### Table of density of states near the Fermi level and work function for films with (001) faces

The table lists the density of states near the Fermi level and work function of 12 films with (001) faces, which we calculate with MS2 in GPAW. These calculations start from structures that we relax beforehand with PBEsol.

| crystal | crystal structure | film | DOS within 0.2 eV of the Fermi level (states/eV per atom) | work function (eV) |
|---|---|---|---|---|
| Ag2Mo3(001) | – | 8 Å, Ag at the surface | 1.0 | 4.503 |
| Co2PtRuSi4(001) | – | 9 Å, Pt at the surface | 0.6 | 4.818 |
| FeB(001) | Pnma | 4.0 Å | 0.2 | 4.682 |
| AlAs(001) | rock salt | 15.8 Å | 0.4 | 4.740 |
| CoRuSi2(001) | – | 9 Å, Ru at the surface | 0.4 | 4.411 |
| ScBi(001) | rock salt | 14.9 Å | 0.2 | 4.153 |
| GeSb(001) | rock salt | 8.6 Å | 0.5 | 4.432 |
| Al3GaTl(001) | – | 12 Å, Tl at the surface | 0.4 | 3.723 |
| Mo(001) | – | 8 Å, Mo at the surface | 1.4 | 3.978 |
| TiSi2(001) | Fddd | 8.5 Å | 0.7 | 3.676 |
| Al(001) | fcc | 4.0 Å | 0.5 | 4.454 |
| TaC(001) | rock salt | 8.9 Å | 0.3 | 3.487 |

Ag2Mo3(001) and Al(001) have nearly the same work function (4.503 eV and 4.454 eV), but clearly different values of density of states near the Fermi level: 1.0 states/eV per atom and 0.5 states/eV per atom. The density of states near the Fermi level does not follow the work function in any clear way in this set.